For 7 crystals of space group P4/mmm, the density and volume per atom were calculated with PBE in VASP 6.6.1 and are given below. The column for mean atomic mass is derived from the formula alone.

```json
[
  {"crystal": "TaW5", "mean atomic mass (u)": 183, "density (g/cm³)": 18.51, "volume per atom (Å³)": 16.4},
  {"crystal": "IrO", "mean atomic mass (u)": 104, "density (g/cm³)": 13.85, "volume per atom (Å³)": 12.5},
  {"crystal": "Ge2Sn", "mean atomic mass (u)": 88, "density (g/cm³)": 6.03, "volume per atom (Å³)": 24.2},
  {"crystal": "Ga3BiO4", "mean atomic mass (u)": 60, "density (g/cm³)": 6.81, "volume per atom (Å³)": 14.7},
  {"crystal": "SbAsN2", "mean atomic mass (u)": 56, "density (g/cm³)": 6.52, "volume per atom (Å³)": 14.3},
  {"crystal": "KSnS3", "mean atomic mass (u)": 51, "density (g/cm³)": 2.54, "volume per atom (Å³)": 33.3},
  {"crystal": "Mg3ZrN2", "mean atomic mass (u)": 32, "density (g/cm³)": 2.15, "volume per atom (Å³)": 24.7}
]
```

In the table, IrO has the smallest volume per atom, 12.5 Å³, and KSnS3 the largest, 33.3 Å³. Crystals with a larger volume per atom tend to have a lower density. TaW5 and SbAsN2 do not follow this: TaW5 has the larger volume per atom (16.4 Å³ against 14.3 Å³), but its density is higher (18.51 g/cm³ against 6.52 g/cm³). The higher density of TaW5 relative to SbAsN2 comes from its mean atomic mass (183 u against 56 u), which outweighs its larger volume per atom.